**Lattice parameter a, formation energy and density of crystals of space group P-3m1 that contain nitrogen**

The table lists the lattice parameter a, formation energy and density of 8 crystals of space group P-3m1 that contain nitrogen, calculated with HSE06 in the unnamed code. One column is not a calculated result: the mean atomic mass, which is fixed by the formula.

| crystal | a (Å) | mean atomic mass (u) | formation energy (eV/atom) | density (g/cm³) |
|---|---|---|---|---|
| CdHgC2N4 | 3.622 | 49.13 | 0.3148 | 5.9 |
| MgZn2N2 | 3.321 | 36.62 | -0.2007 | 5.6 |
| WMo3N4 | 2.823 | 65.96 | -0.3068 | 11.2 |
| TaMo3N4 | 2.839 | 65.60 | -0.5209 | 10.9 |
| VMo3N4 | 2.808 | 49.35 | -0.5834 | 8.7 |
| TiMo3N4 | 2.826 | 48.97 | -0.6941 | 8.4 |
| Hf2CN4 | 3.521 | 60.72 | -1.1734 | 8.2 |
| Ti3NO2 | 2.924 | 31.60 | -2.2109 | 5.5 |

Looking at the lattice parameter a column, the largest value belongs to CdHgC2N4 (3.622 Å) and the smallest to VMo3N4 (2.808 Å). A larger lattice parameter a mostly goes with a lower density in this table. CdHgC2N4 goes against this tendency. Its lattice parameter a is larger than that of Ti3NO2 (3.622 Å against 2.924 Å), yet its density, 5.9 g/cm³, is higher than the 5.5 g/cm³ of Ti3NO2. Grouping the crystals helps here: the 4 that contain molybdenum have a mean lattice parameter a of 2.824 Å, the rest a mean of 3.347 Å.